This table reports calculated distance to the site's neighbours, maximum gap near the Fermi level and change in volume per atom for 12 point defects in crystals that contain hafnium. The calculations were made with PBE+D3(BJ) in VASP.

```
crystal   crystal structure                      defect  mean distance to neighbours (Å)  max. gap near the Fermi level (eV)  change in volume (%)
HfSnS4                P-3m1   N-doped, cell of 24 atoms                            2.061                                 0.9                  -3.1
Hf2SeS3                P3m1   P-doped, cell of 24 atoms                            2.566                                 0.3                  -1.6
HfSeS                  P3m1   P-doped, cell of 27 atoms                            2.542                                 0.4                  -1.5
HfSnSe4               P-3m1   S-doped, cell of 24 atoms                            2.550                                 0.3                  -0.6
HfCl4                  P2/c   S-doped, cell of 30 atoms                            2.575                                 2.7                  -0.3
Hf2SnS6               P-3m1  Cl-doped, cell of 36 atoms                            2.653                                 0.8                  -0.3
Hf2TiS6                C2/m  Cl-doped, cell of 27 atoms                            2.619                                 0.6                   0.5
HfS2              CdI2 type  Sn-doped, cell of 27 atoms                            2.576                                 0.3                   0.9
Hf3Se2S4                 Cm  Bi-doped, cell of 27 atoms                            3.030                                 0.4                   1.5
Hf4Se7S                  Cm  Te-doped, cell of 24 atoms                            2.876                                 0.2                   1.6
ZrHfCl8                  P2  Te-doped, cell of 30 atoms                            2.928                                 1.5                   1.9
HfSnO4                P-3m1   P-doped, cell of 24 atoms                            2.582                                 1.5                   7.4
```

The maximum gap near the Fermi level does not follow the change in volume per atom in any evident way here.